# Poisson's ratio, elastic constant C33 and elastic constant C44 across crystals of three elements

I ran PET-OMat-S calculations in UPET on 11 crystals of three elements, and the table below collects their Poisson's ratio, elastic constant C33 and elastic constant C44. Unlike the other columns, the mean atomic mass follows from the formula alone.

```
crystal            Poisson's ratio  mean atomic mass (u)  C33 (GPa)  C44 (GPa)
ScBO3 (R-3c)                0.2880                    21        194       68.6
TiFe6Si6 (P6/mmm)           0.2841                    42        372      113.8
CoNi2Cu (P4mm)              0.3100                    60        242      115.9
Mn2TeS (R3m)                0.3871                    67         50        3.5
ZrTiCu (P4/nmm)             0.3525                    68        173       39.9
TiGa2Ag (I-4m2)             0.3988                    74        117       24.6
CoCuAg (P3m1)               0.3459                    77        209       36.5
CaZnSn2 (P4/mmm)            0.3075                    86         64       17.2
In5SbAs4 (I-4m2)            0.2802                   100         66       31.6
Ta3MoN2 (P3m1)              0.3800                   111        417       40.5
NiPd5Te6 (P-3m1)            0.3910                   113        129       19.4
```

Where the elastic constant C44 is higher, the elastic constant C33 is usually higher too. CoNi2Cu and Ta3MoN2 do not fit the tendency. With 115.9 GPa against 40.5 GPa, CoNi2Cu has the higher elastic constant C44, while its elastic constant C33 of 242 GPa is lower than the 417 GPa of Ta3MoN2.